Crystals that contain sodium: calculated minimum direct gap and mean nearest-neighbour distance

Gathered in the table are 8 crystals that contain sodium, together with their minimum direct gap and mean nearest-neighbour distance as calculated with Quantum ESPRESSO using PBE.

```
crystal             minimum direct gap (eV)  mean nearest-neighbour distance (Å)
NaBiI2F2 (P4mm)                        1.55                                2.719
Cs3Na2Cl5 (P4/mmm)                     4.41                                3.374
Na2O (Pnma)                            1.81                                2.367
NaHfCuN2 (P-4m2)                       0.77                                2.223
Na2ZnO2 (P2_1/c)                       1.47                                2.114
RbNaHI (P4mm)                          3.62                                2.686
NaHgAsS3 (Cc)                          1.82                                2.409
NaBiO2 (P2_1/m)                        1.78                                2.216
```

Of the crystals in the table, Cs3Na2Cl5 has the largest minimum direct gap, at 4.41 eV, while NaHfCuN2 has the smallest, at 0.77 eV. Taken together, the entries show the minimum direct gap growing with the mean nearest-neighbour distance in most cases, so that a larger mean nearest-neighbour distance mostly goes with a larger minimum direct gap.

One departure from the trend concerns NaBiI2F2 and Na2O. Although the mean nearest-neighbour distance of NaBiI2F2 is larger, at 2.719 Å compared with 2.367 Å, its minimum direct gap is smaller, 1.55 eV against 1.81 eV. A similar mean nearest-neighbour distance does not guarantee a similar minimum direct gap: NaBiI2F2 and RbNaHI, with 2.719 Å and 2.686 Å, have minimum direct gaps of 1.55 eV and 3.62 eV.